### Band gaps of crystals that contain lutetium

Here are 16 crystals that contain lutetium. We calculated their band gaps with HSEsol, using VASP. Structures first, then these numbers. The structures were relaxed with r2SCAN. Don't count the mean atomic mass as a result. It comes from the formula alone.

| crystal | mean atomic mass (u) | band gap (eV) |
|---|---|---|
| LuCuHgAs2 (P3m1) | 118 | 0.22 |
| LuCdCuAs2 (P3m1) | 100 | 0.48 |
| LuZnCuAs2 (P3m1) | 91 | 0.52 |
| LuMgCuAs2 (P3m1) | 83 | 0.83 |
| LuVS4 (I4_1/amd) | 59 | 1.31 |
| Lu2S3 (Pnma) | 89 | 1.42 |
| La2Lu2N3F3 (Pm) | 73 | 2.15 |
| Lu4Ti3O12 (R-3) | 54 | 4.15 |
| LaLuAl2O6 (P-3m1) | 46 | 4.90 |
| Lu2AlGaO6 (Cm) | 54 | 4.96 |
| LuYTaNbO8 (P2) | 55 | 5.05 |
| LuScTa2O8 (Cm) | 59 | 5.16 |
| LuYAl2O6 (P-3m1) | 41 | 5.20 |
| LuTaO4 (C2/m) | 70 | 5.29 |
| LaLuO3 (P3m1) | 72 | 5.30 |
| Lu2NbAlO7 (Cm) | 53 | 5.69 |

The band gap runs from 0.22 eV for LuCuHgAs2 up to 5.69 eV for Lu2NbAlO7. Now compare the mean atomic mass with the band gap. A higher mean atomic mass mostly comes with a smaller band gap. But look at LaLuO3 and LaLuAl2O6. LaLuO3 has the higher mean atomic mass, 72 u against 46 u. Yet its band gap is larger: 5.30 eV against 4.90 eV. Mean band gap: 5.08 eV for the 9 crystals that contain oxygen, 0.99 eV for the others.